Calculated outward shift of the neighbours, gap between filled and empty levels and maximum shift of a host atom for selenium vacancies in crystals that contain selenium

We calculated the outward shift of the neighbours, gap between filled and empty levels and maximum shift of a host atom of 8 selenium vacancies in crystals that contain selenium with PBE+D3(BJ), using VASP 6.6.1. The results are collected in the table.

```
crystal    crystal structure                                                                  defect  mean outward shift of neighbours (Å)  gap between filled and empty levels (eV)  max. shift of a host atom (Å)
WMo3Se4S4                 Pm                              Se vacancy (site 4 of 4), cell of 23 atoms                                 -0.05                                      0.32                          0.067
WMoTeSe3                P3m1                              Se vacancy (site 3 of 6), cell of 35 atoms                                  0.00                                      0.00                          0.070
WMoSe4                 P-3m1                              Se vacancy (site 2 of 4), cell of 35 atoms                                 -0.08                                      0.70                          0.089
WMoSe2S2                P3m1                              Se vacancy (site 2 of 4), cell of 35 atoms                                 -0.08                                      0.09                          0.092
WSe2                P6_3/mmc  Se vacancy, +0.8% biaxial strain in the (0001) plane, cell of 23 atoms                                 -0.08                                      0.46                          0.096
W4TeSe7                   Cm                              Se vacancy (site 3 of 7), cell of 23 atoms                                 -0.08                                      0.44                          0.118
Sb2Se3                  R-3m                              Se vacancy (6-fold site), cell of 34 atoms                                 -0.14                                      0.00                          0.158
Sb2Te2Se                  P1                              Se vacancy (6-fold site), cell of 29 atoms                                 -0.09                                      0.06                          0.390
```

The largest outward shift of the neighbours in the table was found for the Se vacancy in WMoTeSe3, at 0.00 Å. The smallest outward shift of the neighbours was that of the Se vacancy in Sb2Se3, at -0.14 Å. In most cases, the crystals with the larger outward shift of the neighbours showed the smaller maximum shift of a host atom. An exception to this was found in the Se vacancy in WMoTeSe3 compared with the Se vacancy in WMo3Se4S4: 0.00 Å against -0.05 Å for the outward shift of the neighbours, which is larger for the Se vacancy in WMoTeSe3, but 0.070 Å against 0.067 Å for the maximum shift of a host atom, which is larger for the Se vacancy in WMoTeSe3. We split the table into the 4 crystals that contain molybdenum and the rest. Their mean outward shifts of the neighbours were -0.05 Å and -0.10 Å.